Below are calculated volume per atom, density and maximum zone-centre phonon frequency without LO shift for 12 crystals of two elements. The calculations used WC and ran in Quantum ESPRESSO. Unlike the other values, the mean atomic mass is fixed by the formula alone.

```
crystal    structure  volume per atom (Å³)  density (g/cm³)  mean atomic mass (u)  max. phonon at Γ, no LO shift (cm⁻¹)
InSb        wurtzite                34.545            5.686                   118                                 175.1
AlNi       CsCl type                11.747            6.056                    43                                 299.9
AlCo       CsCl type                11.242            6.345                    43                                 339.1
InN         wurtzite                15.463            6.917                    64                                 559.5
BaSn3     Cu3Au type                29.193            7.017                   123                                 141.5
ScRu       CsCl type                15.940            7.606                    73                                 216.7
NbC        rock salt                11.074            7.866                    52                                 535.0
NiGe       CsCl type                12.632            8.632                    66                                 145.2
PbSb       rock salt                30.721            8.890                   164                                  82.2
HgO      zinc blende                17.716           10.151                   108                                 175.7
InPd       CsCl type                17.252           10.647                   111                                 146.7
AuSn       NiAs type                22.608           11.593                   158                                 162.1
```

There is a clear trend. A larger volume per atom tends to come with a higher mean atomic mass. A few crystals may break it. InSb and AuSn go against the trend. The volume per atom is 34.545 Å³ for InSb and 22.608 Å³ for AuSn. But the mean atomic mass is 118 u for InSb and 158 u for AuSn, so it is lower for InSb. InSb has the largest volume per atom in the table, at 34.545 Å³. NbC has the smallest, at 11.074 Å³. 5 crystals in the table belong to the CsCl type. Their mean volume per atom is 13.763 Å³. For the rest, it is 23.046 Å³.